**Table of lattice parameter c, volume per atom and density: crystals of space group Pbcn**

The table below lists the lattice parameter c, volume per atom and density of 15 crystals of space group Pbcn, calculated at the PET-OMat-S level with UPET 0.3.1.

| crystal | c (Å) | volume per atom (Å³) | density (g/cm³) |
|---|---|---|---|
| MgH2 | 4.9383 | 10.0 | 1.5 |
| CdCl2 | 6.6784 | 25.6 | 4.0 |
| TiO2 | 4.9317 | 10.5 | 4.2 |
| Ga2O3 | 5.1878 | 9.8 | 6.3 |
| Mn2N | 4.8485 | 9.8 | 7.0 |
| In2O3 | 5.6832 | 12.9 | 7.2 |
| TaAlO4 | 4.8055 | 10.3 | 7.3 |
| Fe2N | 4.7308 | 9.2 | 7.5 |
| TaBiO4 | 5.2266 | 14.6 | 8.6 |
| Mo2C | 5.2178 | 12.5 | 9.0 |
| PbO2 | 5.5558 | 14.4 | 9.2 |
| HfO2 | 5.2529 | 12.4 | 9.4 |
| Ta2C | 5.3958 | 14.0 | 14.8 |
| W2B | 5.3739 | 13.2 | 15.8 |
| W2C | 5.2546 | 12.7 | 16.6 |

A larger lattice parameter c tends to go with a larger volume per atom, although not in every case. Compare In2O3 with TaBiO4: lattice parameter c 5.6832 Å against 5.2266 Å, volume per atom 12.9 Å³ against 14.6 Å³. Here the larger lattice parameter c comes with a smaller volume per atom, contrary to the tendency.